Below are the calculated maximum zone-centre phonon frequency without LO shift, isotopically pure lattice thermal conductivity at 300 K and bulk modulus of 10 crystals that contain selenium. The calculations used PBEsol as implemented in VASP.

```
crystal              max. phonon at Γ, no LO shift (cm⁻¹)  lattice thermal conductivity at 300 K, single isotopes (W/(m K))  bulk modulus (GPa)
MgPb2Se3 (P-3m1)                                      226                                                               1.2               57.22
Cd4Se3S (P-43m)                                       260                                                               8.2               54.48
Mg3HgSe4 (P-43m)                                      294                                                               3.1               48.50
K2Se (antifluorite)                                   122                                                               2.7               17.54
Ca2MgSe3 (P-3m1)                                      287                                                               6.7               56.04
MgZn2SeS2 (I-4m2)                                     363                                                              12.6               66.94
Be4Te3Se (P-4m2)                                      556                                                              66.3               64.10
MgZn3Se4 (P3m1)                                       317                                                              11.4               59.97
ScBSe3 (R-3c)                                         721                                                               2.5               64.40
MgHgSe2 (P-4m2)                                       278                                                               1.8               49.02
```

- As a rule, though not without exceptions, the maximum zone-centre phonon frequency without LO shift is higher for crystals whose bulk modulus is higher.
- The tendency does not hold for MgPb2Se3 and Mg3HgSe4. Although the bulk modulus of MgPb2Se3 is higher (57.22 GPa compared with 48.50 GPa), its maximum zone-centre phonon frequency without LO shift of 226 cm⁻¹ is lower than the 294 cm⁻¹ of Mg3HgSe4.
- In bulk modulus, the table spans from K2Se, at 17.54 GPa, up to MgZn2SeS2, at 66.94 GPa.